**Mean nearest-neighbour distance, bulk modulus and formation energy in crystals of three elements, computed values**

Using UPET with PET-OMat-S, mean nearest-neighbour distance, bulk modulus and formation energy were calculated for 17 crystals of three elements. The table gives the results.

```json
[
  {"crystal": "CoIr3C (P4/mmm)", "mean nearest-neighbour distance (Å)": 2.14, "bulk modulus (GPa)": 277, "formation energy (eV/atom)": 0.4801},
  {"crystal": "FeNi3Si2 (Amm2)", "mean nearest-neighbour distance (Å)": 2.35, "bulk modulus (GPa)": 176, "formation energy (eV/atom)": -0.3345},
  {"crystal": "Ga7Sb4P3 (Imm2)", "mean nearest-neighbour distance (Å)": 2.54, "bulk modulus (GPa)": 54, "formation energy (eV/atom)": -0.1988},
  {"crystal": "MnFe2Ni3 (P4/mmm)", "mean nearest-neighbour distance (Å)": 2.52, "bulk modulus (GPa)": 154, "formation energy (eV/atom)": -0.0389},
  {"crystal": "AlIn2Sb3 (Imm2)", "mean nearest-neighbour distance (Å)": 2.76, "bulk modulus (GPa)": 40, "formation energy (eV/atom)": -0.1176},
  {"crystal": "NbCr3C4 (Pmmm)", "mean nearest-neighbour distance (Å)": 2.05, "bulk modulus (GPa)": 227, "formation energy (eV/atom)": 0.0423},
  {"crystal": "TiGaRu2 (P4/mmm)", "mean nearest-neighbour distance (Å)": 2.64, "bulk modulus (GPa)": 202, "formation energy (eV/atom)": -0.5778},
  {"crystal": "SrCuSb (half-Heusler)", "mean nearest-neighbour distance (Å)": 2.94, "bulk modulus (GPa)": 46, "formation energy (eV/atom)": -0.5337},
  {"crystal": "CuAuSn2 (P3m1)", "mean nearest-neighbour distance (Å)": 2.69, "bulk modulus (GPa)": 72, "formation energy (eV/atom)": -0.1272},
  {"crystal": "Ni2AgIr3 (P3m1)", "mean nearest-neighbour distance (Å)": 2.59, "bulk modulus (GPa)": 225, "formation energy (eV/atom)": 0.1791},
  {"crystal": "In3SbP2 (Pmm2)", "mean nearest-neighbour distance (Å)": 2.64, "bulk modulus (GPa)": 48, "formation energy (eV/atom)": -0.1537},
  {"crystal": "CsLiBr2 (P4/nmm)", "mean nearest-neighbour distance (Å)": 2.87, "bulk modulus (GPa)": 14, "formation energy (eV/atom)": -1.7949},
  {"crystal": "Li2CuP (Cmcm)", "mean nearest-neighbour distance (Å)": 2.41, "bulk modulus (GPa)": 43, "formation energy (eV/atom)": -0.5413},
  {"crystal": "NbSiC2 (Ima2)", "mean nearest-neighbour distance (Å)": 1.96, "bulk modulus (GPa)": 183, "formation energy (eV/atom)": 0.1837},
  {"crystal": "AlInAs2 (P-4m2)", "mean nearest-neighbour distance (Å)": 2.54, "bulk modulus (GPa)": 57, "formation energy (eV/atom)": -0.3426},
  {"crystal": "TaNb4C5 (P-6m2)", "mean nearest-neighbour distance (Å)": 2.28, "bulk modulus (GPa)": 267, "formation energy (eV/atom)": -0.1564},
  {"crystal": "LaCo2Si (R-3m)", "mean nearest-neighbour distance (Å)": 2.49, "bulk modulus (GPa)": 80, "formation energy (eV/atom)": -0.4764}
]
```

Between CsLiBr2 (14 GPa) and CoIr3C (277 GPa) lies the whole spread of bulk modulus in this table. Broadly, where the bulk modulus is higher, the mean nearest-neighbour distance is smaller. Compare TiGaRu2 with Li2CuP. The bulk modulus of TiGaRu2 is 202 GPa, that of Li2CuP 43 GPa, and yet the mean nearest-neighbour distance of TiGaRu2 (2.64 Å) is larger than that of Li2CuP (2.41 Å). Averaged over the 4 crystals that contain carbon, the bulk modulus is 238 GPa, against 93 GPa for the rest.